### Computed net spin moments per atom for crystals that contain titanium

Using the unnamed code with PBEsol, the net spin moments per atom were computed for 7 crystals that contain titanium. The table below summarises the results. The mean atomic mass was determined from the chemical formula and not from the calculations.

<table>
<tr><th>crystal</th><th>mean atomic mass (u)</th><th>net moment per atom (μB)</th></tr>
<tr><td>TiBr2 (fluorite)</td><td>69.2</td><td>0.667</td></tr>
<tr><td>Ti2Al5Co2Rh5 (P4mm)</td><td>61.6</td><td>0.025</td></tr>
<tr><td>Ti3Mn4Mo (Fmmm)</td><td>57.4</td><td>0.107</td></tr>
<tr><td>ZrHfTi2VN5 (Imm2)</td><td>48.6</td><td>0.048</td></tr>
<tr><td>La2ScTiO6 (I4/m)</td><td>46.7</td><td>0.000</td></tr>
<tr><td>Sr3Ti2RuO9 (P4/mmm)</td><td>40.2</td><td>0.038</td></tr>
<tr><td>Ti2AlGaO6 (R3)</td><td>28.8</td><td>0.200</td></tr>
</table>

The values did not reveal any clear connection between the mean atomic mass and the net spin moment per atom.